### Films with (010) faces compared by density of states near the Fermi level and work function

The table below lists the density of states near the Fermi level and work function of 12 films with (010) faces, calculated with r2SCAN in VASP 6.6.1. The geometries entering these calculations come from a prior relaxation with PBE.

```
crystal          crystal structure    film  DOS within 0.2 eV of the Fermi level (states/eV per atom)  work function (eV)
W3MoSi8(010)                  Cmmm   3.9 Å                                                       1.03               4.580
W4Mo(010)                     Fmmm   4.5 Å                                                       0.96               4.625
VMoGe4(010)                 P2_1/m   5.2 Å                                                       0.90               4.606
HfTiSiC(010)                Pmc2_1   4.8 Å                                                       0.82               4.242
HfWO4(010)                    Cmmm  14.0 Å                                                       0.71               3.613
TiPtSiGe(010)               Pmc2_1  19.6 Å                                                       0.59               4.826
TaNbCN(010)                     Cm   9.0 Å                                                       0.53               4.288
NiSb2(010)                    Pnnm  12.8 Å                                                       0.51               4.645
CoNiSi2(010)                Pmc2_1  17.5 Å                                                       0.39               4.152
NiGe(010)                     Pmmn  10.1 Å                                                       0.39               4.667
Ti5CN4(010)                   Immm   6.4 Å                                                       0.36               3.034
LiAg3Pd2H4(010)               Amm2   9.2 Å                                                       0.13               4.455
```

For these crystals, knowing the work function tells us little about the density of states near the Fermi level, since the two are not clearly related here. The 3 crystals that contain molybdenum have a mean density of states near the Fermi level of 0.96 states/eV per atom, while the remaining ones average 0.49 states/eV per atom. With 4.625 eV and 4.667 eV, W4Mo(010) and NiGe(010) hardly differ in work function, and yet the density of states near the Fermi level of W4Mo(010), 0.96 states/eV per atom, is clearly distinct from that of NiGe(010), 0.39 states/eV per atom.